**On the density, formation energy and volume per atom of crystals of space group P3m1 that contain oxygen**

Calculations with MACE-MPA-0 in MACE yield the density, formation energy and volume per atom of 11 crystals of space group P3m1 that contain oxygen, which the table collects.

| crystal | density (g/cm³) | formation energy (eV/atom) | volume per atom (Å³) |
|---|---|---|---|
| Zn4S3O | 4.26 | −0.91 | 18.2 |
| SiSn3O8 | 2.72 | −1.71 | 26.1 |
| Zn2SnO3 | 5.73 | −1.36 | 14.4 |
| Y3ScO6 | 5.11 | −3.60 | 13.3 |
| ZnBeO2 | 4.59 | −2.06 | 9.6 |
| InCdCuO3 | 7.28 | −1.03 | 12.9 |
| KNa2Nb3O9 | 4.22 | −2.58 | 13.3 |
| NaCu4S3O | 4.46 | −0.42 | 16.1 |
| La3YO6 | 6.29 | −3.59 | 15.9 |
| Si3GeO8 | 2.16 | −2.64 | 18.2 |
| SrSnO3 | 5.89 | −2.03 | 14.3 |

Between volume per atom and formation energy, the values in the table reveal no clear connection. NaCu4S3O and La3YO6 have nearly the same volume per atom, 16.1 Å³ and 15.9 Å³, but clearly different formation energy: −0.42 eV/atom against −3.59 eV/atom.